**Point defects in crystals that contain lanthanum: calculated defect formation energy, maximum shift of a host atom and outward shift of the neighbours**

Using PET-OMat-S+D3(BJ) calculations run in UPET, the defect formation energy, maximum shift of a host atom and outward shift of the neighbours were determined for 9 point defects in crystals that contain lanthanum. The results are shown below.

```
crystal    crystal structure                                                                      defect  defect formation energy (eV)  max. shift of a host atom (Å)  mean outward shift of neighbours (Å)
LaNbSi2O8              I-4m2                                  Si vacancy (site 2 of 2), cell of 35 atoms                          9.53                           0.55                                 -0.22
LaYAl2O6                 R32                                         Al-on-La antisite, cell of 40 atoms                          4.77                           0.49                                 -0.49
LaScAl2O6               Imm2                                         Sc-on-La antisite, cell of 40 atoms                          0.84                           0.35                                 -0.21
LaYO3                   P3m1  Y-on-La antisite, +2% biaxial strain in the (0001) plane, cell of 30 atoms                         -0.24                           0.25                                 -0.12
KLaZnH6                 P3m1                                   H vacancy (site 2 of 2), cell of 53 atoms                          0.92                           0.22                                  0.19
LaY3N4                  Cmmm                                                La vacancy, cell of 31 atoms                          7.51                           0.17                                  0.15
La3SO3                   R-3                                                 S vacancy, cell of 27 atoms                          5.11                           0.07                                 -0.01
La2O3                  P-3m1                                   O vacancy (6-fold site), cell of 29 atoms                          0.69                           0.04                                  0.04
LaIO                  P4/nmm                                                 I vacancy, cell of 23 atoms                          3.42                           0.03                                 -0.01
```

At 0.55 Å, the maximum shift of a host atom of the Si vacancy in LaNbSi2O8 is largest among these crystals, and at 0.03 Å, that of the I vacancy in LaIO is smallest. On the whole, the outward shift of the neighbours runs against the maximum shift of a host atom, with crystals of larger maximum shift of a host atom mostly showing a smaller outward shift of the neighbours. A counterexample is provided by the H vacancy in KLaZnH6, whose maximum shift of a host atom of 0.22 Å is larger than the 0.03 Å of the I vacancy in LaIO, while its outward shift of the neighbours of 0.19 Å is larger than that of the I vacancy in LaIO, which is -0.01 Å.

The defects are neutral, and their energies refer to atoms exchanged with the pure elements.